The values in the table below are the volume per atom and density of 11 crystals of space group P6_3/mmc, calculated with PBEsol using GPAW. The mean atomic mass follows from the formula of each crystal and is not one of the calculated results.

| crystal | volume per atom (Å³) | density (g/cm³) | mean atomic mass (u) |
|---|---|---|---|
| NaLiS | 17.47 | 1.96 | 20.66 |
| Ti3AlC2 | 12.45 | 4.33 | 32.43 |
| Co2Si | 10.41 | 7.76 | 48.65 |
| AlMo4C3 | 11.85 | 7.83 | 55.85 |
| Li2SiPb | 21.76 | 4.75 | 62.29 |
| Nb4InC3 | 13.16 | 8.24 | 65.31 |
| CuSe | 19.55 | 6.05 | 71.26 |
| NaSiPb | 22.84 | 6.26 | 86.09 |
| BaGe3 | 25.00 | 5.90 | 88.81 |
| MgCd2Pb | 25.83 | 7.33 | 114.08 |
| Au2Ge | 17.78 | 14.53 | 155.52 |

Of all the crystals in the table, MgCd2Pb has the largest volume per atom, at 25.83 Å³, while Co2Si has the smallest, at 10.41 Å³. The volume per atom follows the mean atomic mass fairly well, in the sense that crystals whose mean atomic mass is higher mostly have a larger volume per atom too. Not every pair fits, though. AlMo4C3 has a mean atomic mass of 55.85 u and NaLiS one of 20.66 u, so AlMo4C3 is the one with the higher mean atomic mass, and still its volume per atom of 11.85 Å³ is smaller than the 17.47 Å³ of NaLiS. A further case is Au2Ge set against NaSiPb. Even though the mean atomic mass of Au2Ge (155.52 u) is higher than that of NaSiPb (86.09 u), its volume per atom is smaller, at 17.78 Å³ compared with 22.84 Å³ for NaSiPb. Averaged over the 3 crystals that contain carbon, the volume per atom is 12.49 Å³, compared with 20.08 Å³ for the rest.